### Calculated maximum atomic spin moment and band gap of crystals that contain oxygen

Listed below are the maximum atomic spin moment and band gap of 8 crystals that contain oxygen. The numbers come from calculations with r2SCAN+rVV10 as the method and the unnamed code as the code. All calculations start from structures that were relaxed earlier with PBE. The column of mean atomic mass comes from the formula, not from the calculations.

```
crystal            max. spin moment of an atom (μB)  mean atomic mass (u)  band gap (eV)
SrRu2PbO6 (I-42m)                             1.127                    59           0.00
SrRu2PbO6 (Imm2)                              1.128                    59           0.00
Y4Ti3NiO12 (P-1)                              1.437                    37           0.00
Y4TiNi3O12 (P-1)                              1.503                    39           0.00
Be3CoO4 (Amm2)                                2.389                    19           1.09
FeAgO2 (Cmcm)                                 3.889                    49           0.87
Hf2FeCuO6 (R3)                                3.891                    57           0.28
Hf2FeAgO6 (R3)                                3.949                    62           1.26
```

A mean band gap of 0.80 eV is found for the 3 crystals that contain iron, compared with 0.22 eV for all others. The band gap and the maximum atomic spin moment move mostly in the same direction: a larger band gap usually goes with a larger maximum atomic spin moment. Compare Be3CoO4 with Hf2FeCuO6: although Be3CoO4 has the larger band gap, 1.09 eV as opposed to 0.28 eV, its maximum atomic spin moment (2.389 μB) is smaller than that of Hf2FeCuO6 (3.891 μB).